The table lists the distance to the site's neighbours and change in volume per atom of 13 point defects in crystals that contain germanium, as calculated at the r2SCAN level with GPAW 26.7.0.

| crystal | crystal structure | defect | mean distance to neighbours (Å) | change in volume (%) |
|---|---|---|---|---|
| Si8Ge7C | Amm2 | 14.3% Sb | 2.5564 | 2.72 |
| Si6GeC5 | P31m | Pb-doped, cell of 36 atoms | 2.2603 | 2.90 |
| Si3Ge | P-6m2 | 16.7% P | 2.3583 | -0.49 |
| W2Si3Ge | Cm | 25% Ga | 2.6614 | 0.04 |
| Si3Ge5 | P3m1 | 16.7% Sb | 2.6802 | 5.09 |
| Ge | diamond | 1.85% Li | 2.4557 | 0.21 |
| CsGeI3 | R3m | 16.7% S | 2.3347 | -10.08 |
| Si3Ge4Sn | Pmm2 | 25% As | 2.5729 | 1.05 |
| GeSn | P-3m1 | 25% P | 2.5407 | -1.09 |
| SiGeSn | P3m1 | 12.5% Ga | 2.4425 | -2.04 |
| Si3GeC6 | Cm | 16.7% Ga | 2.0388 | 1.03 |
| Si4Ge7Sn | P3m1 | 25% P | 2.4917 | -0.13 |
| Si3Ge3N8 | P-6 | Sb-doped, cell of 28 atoms | 2.0249 | 3.96 |

The largest distance to the site's neighbours in the table is found for Si3Ge5 with 16.7% Sb (2.6802 Å), and the smallest for Sb-doped Si3Ge3N8 (2.0249 Å). From the values obtained, no clear connection between the change in volume per atom and the distance to the site's neighbours is found. The change in volume per atom of Si3Ge4Sn with 25% As, 1.05 %, is close to that of Si3GeC6 with 16.7% Ga, 1.03 %. The distance to the site's neighbours, however, is 2.5729 Å for Si3Ge4Sn with 25% As and 2.0388 Å for Si3GeC6 with 16.7% Ga.